Below are 9 crystals of space group P-6m2 with their transverse speed of sound and shear modulus, all calculated with PBEsol using VASP.

| crystal | transverse speed of sound (km/s) | shear modulus (GPa) |
|---|---|---|
| GaAg2Au | 1.65 | 32.8 |
| BaAlSn | 2.45 | 30.1 |
| Al3Rh | 2.57 | 33.3 |
| RbSrCO3F | 2.58 | 24.1 |
| CsZnSb | 1.86 | 17.5 |
| Ta4NbP5 | 3.53 | 129.6 |
| RbSn2AsBr2 | 1.62 | 13.1 |
| Tl3IBr2 | 0.92 | 5.8 |
| HfW5N6 | 2.95 | 139.1 |

Of these, HfW5N6 has the highest shear modulus (139.1 GPa) and Tl3IBr2 the lowest shear modulus (5.8 GPa). Where the shear modulus is higher, the transverse speed of sound tends to be higher as well. GaAg2Au and RbSrCO3F go against it. Although the shear modulus of GaAg2Au (32.8 GPa) is higher than that of RbSrCO3F (24.1 GPa), its transverse speed of sound (1.65 km/s) is lower than the 2.58 km/s of RbSrCO3F.